For 12 crystals with the rock-salt structure, the volume per atom and density were obtained from vdW-DF-cx calculations carried out with SIESTA 5.4.2, and the results are collected in the following table. Mean atomic masses are fixed by the chemical formula and therefore require no calculation.

```
crystal  volume per atom (Å³)  mean atomic mass (u)  density (g/cm³)
InN                     13.02                 64.41             8.21
PbSe                    29.42                143.09             8.08
LaTe                    33.19                133.25             6.67
YSe                     23.46                 83.94             5.94
BaS                     32.35                 84.70             4.35
LiI                     26.85                 66.92             4.14
SrS                     27.15                 59.84             3.66
MgO                      9.65                 20.15             3.47
RbH                     26.99                 43.24             2.66
CaS                     22.74                 36.07             2.63
MgS                     18.02                 28.18             2.60
NaH                     14.52                 12.00             1.37
```

As a rule, those crystals whose mean atomic mass is higher also have a density that is higher. Not every crystal fits. BaS has a higher mean atomic mass than InN (84.70 u against 64.41 u), but a lower density (4.35 g/cm³ against 8.21 g/cm³).

Although its atoms are heavier, BaS is the less dense of the two because they take up more room, with a volume per atom of 32.35 Å³ against 13.02 Å³ for InN. The density ranges from 1.37 g/cm³ for NaH to 8.21 g/cm³ for InN.